The table below lists the change in volume per atom and maximum gap near the Fermi level of 11 point defects in crystals that contain nitrogen, as calculated with LDA in VASP.

```
crystal    crystal structure                      defect  change in volume (%)  max. gap near the Fermi level (eV)
Si3Ge3N8                 P-6  Sb-doped, cell of 28 atoms                   4.0                               1.567
ScInN2                  Pmmn                    12.5% Mg                  -0.4                               1.896
MgSiN2                Pna2_1   O-doped, cell of 32 atoms                   1.3                               3.786
ZnSiN2                  P3m1  Al-doped, cell of 36 atoms                  -0.3                               1.173
Si9Ge3N16                 P1   O-doped, cell of 28 atoms                   1.3                               3.202
MgGeN2                Pna2_1  In-doped, cell of 32 atoms                   2.7                               2.496
BN                  wurtzite   O-doped, cell of 36 atoms                   0.6                               4.821
InAlN2                  P3m1  Si-doped, cell of 36 atoms                  -0.1                               0.936
AlN                 wurtzite  Cd-doped, cell of 36 atoms                   2.5                               3.676
Al5GaN6                   Cm                      10% Sn                   4.3                               2.764
Mg2SiSnN4                I-4   S-doped, cell of 32 atoms                   4.3                               1.832
```

No clear relation between the change in volume per atom and the maximum gap near the Fermi level was apparent in this table. The maximum gap near the Fermi level ranged from 0.936 eV for Si-doped InAlN2 to 4.821 eV for O-doped BN.